# Calculated mean nearest-neighbour distance and density of states near the Fermi level: crystals that contain nitrogen

Here you find 8 crystals that contain nitrogen. For each of them, the mean nearest-neighbour distance and density of states near the Fermi level were calculated with PBE in CP2K, and the table shows the results.

| crystal | mean nearest-neighbour distance (Å) | DOS within 0.2 eV of the Fermi level (states/eV per atom) |
|---|---|---|
| Ni4N (P-43m) | 1.757 | 0.94 |
| V4CN3 (Pm-3m) | 2.063 | 0.77 |
| Nb2Mo4N3 (C2/m) | 2.102 | 0.64 |
| Ti2AlN (P6_3/mmc) | 2.272 | 0.47 |
| Ta3WN4 (P2/m) | 2.215 | 0.35 |
| HfNb2N3 (Immm) | 2.198 | 0.29 |
| ScBN2 (P4/mmm) | 2.108 | 0.17 |
| TaNbN2 (Pmm2) | 2.218 | 0.06 |

- The largest mean nearest-neighbour distance in the table belongs to Ti2AlN and the smallest mean nearest-neighbour distance to Ni4N.
- In most cases, the crystals whose density of states near the Fermi level is higher are those whose mean nearest-neighbour distance is smaller.
- Ti2AlN and ScBN2 go against this tendency. The density of states near the Fermi level is 0.47 states/eV per atom for Ti2AlN and 0.17 states/eV per atom for ScBN2, so it is higher for Ti2AlN, but the mean nearest-neighbour distance of Ti2AlN is larger: 2.272 Å compared with 2.108 Å.